The table below lists the maximum atomic spin moment and gap between filled and empty levels of 16 point defects in crystals that contain nitrogen, all of which I calculated with HSE06 in VASP. Before these calculations I relaxed the crystal structures with a different method, LDA.

```
crystal    crystal structure                                                                    defect  max. spin moment of an atom (μB)  gap between filled and empty levels (eV)
BN                         –                                         Si-doped, sheet, cell of 32 atoms                               0.3                                      2.86
Si9Ge3N16                 P1                                                 C-doped, cell of 28 atoms                               0.4                                      2.33
AlBN2                      –                                         Ge-doped, sheet, cell of 32 atoms                               0.2                                      1.76
Sc2AlInN4               P2/m       Mn-doped, −0.5% biaxial strain in the (001) plane, cell of 32 atoms                               2.0                                      1.48
Si2GeN4                   Pm                                 N vacancy (site 2 of 8), cell of 27 atoms                               0.2                                      1.13
Ge3N4                   P31c                                          N interstitial, cell of 29 atoms                               0.6                                      1.07
NaCNO                    R3m                                                Hg-doped, cell of 32 atoms                               0.4                                      1.04
GaAl3N4                 P3m1                                Al vacancy (site 1 of 3), cell of 31 atoms                               0.5                                      1.00
Si5GeN8                  I-4                                                Bi-doped, cell of 28 atoms                               0.2                                      0.84
Ge2SiN4                   Pm                                                 O-doped, cell of 28 atoms                               0.3                                      0.78
ScAl5N6                   R3                                 N vacancy (site 2 of 4), cell of 23 atoms                               0.3                                      0.58
MgSnN2                   R3m                                              Sn vacancy, cell of 63 atoms                               1.1                                      0.35
Si3Ge3N8                  Pm                                                Ga-doped, cell of 28 atoms                               0.2                                      0.00
Al5InN6                 P3m1                                                                   5.56% C                               0.3                                      0.00
GaIn2N3                 C2/m  Ga vacancy, +2.25% biaxial strain in the (10-10) plane, cell of 23 atoms                               0.4                                      0.00
Si3N4                   P31c                                 N vacancy (site 4 of 4), cell of 27 atoms                               0.1                                      0.00
```

Sorting the crystals by gap between filled and empty levels brings no clear order into their maximum atomic spin moment.